**A table of work function and net spin moment per atom for films with (010) faces**

We calculated the work function and net spin moment per atom for 10 films with (010) faces and collected the results in the table below. The method was PBE, and the program was Quantum ESPRESSO.

```
crystal          crystal structure                     film  work function (eV)  net moment per atom (μB)
VBiN2F2(010)                  Cmmm                    7.5 Å                5.73                      0.02
CrAs(010)                     Pnma                    3.6 Å                5.07                      1.36
TiVO4(010)                  Pmn2_1                    3.7 Å                4.79                      0.15
Fe3Co2Ni(010)                 Cmmm                    5.8 Å                4.75                      2.12
MnReW2(010)                      –   9 Å, Mn at the surface                4.67                      0.69
Co4Pd(010)                    Immm                    3.5 Å                4.60                      1.60
Cr2AsP(010)                      –    7 Å, P at the surface                4.60                      1.28
CoCuAg(010)                 P2_1/m                    6.7 Å                4.29                      0.62
Ti4GaSi2Ge(010)                  –  10 Å, Ge at the surface                4.06                      0.19
FeCoB(010)                    Ima2                   10.1 Å                3.83                      1.11
```

We also compared the net spin moment per atom with the work function, but in this table the two showed no clear relation. Of all the crystals, Fe3Co2Ni(010) had the largest net spin moment per atom (2.12 μB), while VBiN2F2(010) had the smallest (0.02 μB).